Calculated density, maximum zone-centre phonon frequency without LO shift and lattice parameter a for crystals with the Heusler structure

The following table gives the density, maximum zone-centre phonon frequency without LO shift and lattice parameter a for 10 crystals with the Heusler structure. These values come from MACE-MPA-0 calculations carried out in MACE.

\begin{tabular}{lrrr}
\hline
crystal & density (g/cm³) & max. phonon at Γ, no LO shift (cm⁻¹) & a (Å) \\
\hline
TiZn2Ni & 7.3 & 247.0 & 6.001 \\
MnFe2Si & 7.4 & 300.5 & 5.579 \\
FeCo2Si & 7.6 & 290.2 & 5.615 \\
Sc2AgAu & 8.2 & 176.9 & 6.846 \\
CrCo2Ge & 8.4 & 206.7 & 5.760 \\
Al2NiW & 9.1 & 322.2 & 5.997 \\
AlCu2Au & 10.3 & 230.6 & 6.091 \\
CdFe2Hg & 10.7 & 171.7 & 6.420 \\
CoRu2Sn & 10.8 & 194.5 & 6.161 \\
AuPd2Sn & 12.6 & 132.0 & 6.530 \\
\hline
\end{tabular}

The maximum zone-centre phonon frequency without LO shift is highest for Al2NiW (322.2 cm⁻¹) and lowest for AuPd2Sn (132.0 cm⁻¹). Where the lattice parameter a is larger, the maximum zone-centre phonon frequency without LO shift is usually lower.

Compared with CrCo2Ge, TiZn2Ni has a larger lattice parameter a (6.001 Å against 5.760 Å) but a higher maximum zone-centre phonon frequency without LO shift (247.0 cm⁻¹ against 206.7 cm⁻¹), contrary to the trend. Separating the 3 crystals that contain gold from the rest gives a mean maximum zone-centre phonon frequency without LO shift of 179.8 cm⁻¹ for this group and 247.5 cm⁻¹ for the remainder.